### Fermi velocity, Debye temperature, longitudinal speed of sound and volume per atom for a set of crystals that contain platinum

The table lists the Fermi velocity, Debye temperature, longitudinal speed of sound and volume per atom of 9 crystals that contain platinum, calculated with r2SCAN in VASP.

```
crystal	mean Fermi velocity (×10⁵ m/s)	elastic Debye temperature (K)	longitudinal speed of sound (km/s)	volume per atom (Å³)
Ni3Pt (Cu3Au type)	2.9	386.31	5.180	11.90
MnPt (P4/mmm)	9.9	327.32	4.601	15.01
Cu3Pt (Cu3Au type)	6.0	310.81	4.574	12.54
Al2Pt (antifluorite)	10.4	306.71	5.021	17.12
MnPt (R-3m)	5.2	277.91	4.231	15.14
AgPt3 (Cu3Au type)	4.4	257.62	4.134	15.67
Pd3Pt (Cu3Au type)	2.8	252.54	4.387	15.03
MnPtSb (half-Heusler)	8.2	232.21	4.029	19.96
PtSe (rock salt)	11.5	225.03	3.959	18.08
```

The longitudinal speed of sound mostly follows the Debye temperature: crystals with a higher Debye temperature generally show a higher longitudinal speed of sound. Not every pair follows the tendency. MnPt (P4/mmm) has the higher Debye temperature (327.32 K, compared with 306.71 K for Al2Pt), yet its longitudinal speed of sound is lower (4.601 km/s, compared with 5.021 km/s). Of the crystals in the table, Ni3Pt has the highest Debye temperature (386.31 K) and PtSe has the lowest Debye temperature (225.03 K).